Using VASP 6.6.1 with PBE, we computed the density and volume per atom for a set of 12 crystals of two elements, listed in the table that follows. The mean atomic mass listed for each crystal is fixed by its formula and is not an outcome of the calculations.

```
crystal,structure,density (g/cm³),mean atomic mass (u),volume per atom (Å³)
BN2,Pnnm,3.64,12.9,5.90
BeMo,P6_3mc,7.10,52.5,12.28
AlO,P-3m1,2.40,21.5,14.90
TlH2,P4_2/nmc,7.66,68.8,14.91
Zr2Si3,R-3m,4.94,53.3,17.93
Cu4Mo,Im-3m,6.49,70.0,17.93
Si4Cl,Pm-3m,2.34,29.6,20.98
Zr3W,Im-3m,8.30,114.4,22.87
Ta2Tl,Pn-3m,9.22,188.8,34.00
InSb2,Cmcm,5.78,119.4,34.29
KSi2,Pccm,1.51,31.8,34.93
KI2,rutile,2.75,97.6,59.02
```

Among these crystals, Ta2Tl has the highest density, at 9.22 g/cm³, while KSi2 has the lowest density, at 1.51 g/cm³. Sorting the table by density shows that the mean atomic mass mostly increases along with it, in the sense that a higher density tends to go with a higher mean atomic mass. An exception to this trend shows up with BeMo and KI2. Although BeMo has the higher density of the two (7.10 g/cm³ against 2.75 g/cm³), its mean atomic mass is lower, at 52.5 u against 97.6 u. Why is KI2 less dense than BeMo when its atoms are heavier? Each atom takes up more room (59.02 Å³ against 12.28 Å³), and that outweighs the extra mass. Splitting the table helps here: crystals that contain silicon (3 of them) average 2.93 g/cm³ in density, the remaining ones 5.93 g/cm³.